Volume per atom and density for a set of crystals of space group R-3m

This entry covers 12 crystals of space group R-3m. Their volume per atom and density were calculated with PBEsol, using GPAW. The mean atomic mass is given for reference. It follows from the formula alone.

| crystal | volume per atom (Å³) | density (g/cm³) | mean atomic mass (u) |
|---|---|---|---|
| W4Mo | 15.63 | 17.666 | 166.3 |
| Sn2TeSe | 28.46 | 6.476 | 111.0 |
| BaGaAg2 | 25.69 | 6.833 | 105.7 |
| ZnCoTe2 | 20.01 | 7.875 | 94.9 |
| Cd6As3P | 24.69 | 6.256 | 93.0 |
| NiAg | 13.55 | 10.209 | 83.3 |
| ZrPbN2 | 14.42 | 9.399 | 81.6 |
| NiRu | 12.03 | 11.023 | 79.9 |
| ZnGeSe2 | 19.82 | 6.198 | 74.0 |
| YCo3 | 13.89 | 7.939 | 66.4 |
| Al2Cu5Rh | 12.39 | 7.950 | 59.3 |
| KYS2 | 24.93 | 3.200 | 48.0 |

The volume per atom is largest for Sn2TeSe, with 28.46 Å³. It is smallest for NiRu, with 12.03 Å³. Where the volume per atom is larger, the density is mostly lower. W4Mo has a larger volume per atom than Al2Cu5Rh, at 15.63 Å³ against 12.39 Å³. Yet its density is higher, at 17.666 g/cm³ against 7.950 g/cm³. W4Mo is denser than Al2Cu5Rh although its atoms take up more room. The reason is atomic mass. The atoms of W4Mo weigh 166.3 u on average, those of Al2Cu5Rh 59.3 u. Since density is mass over volume per atom, the heavier atoms outweigh the extra volume.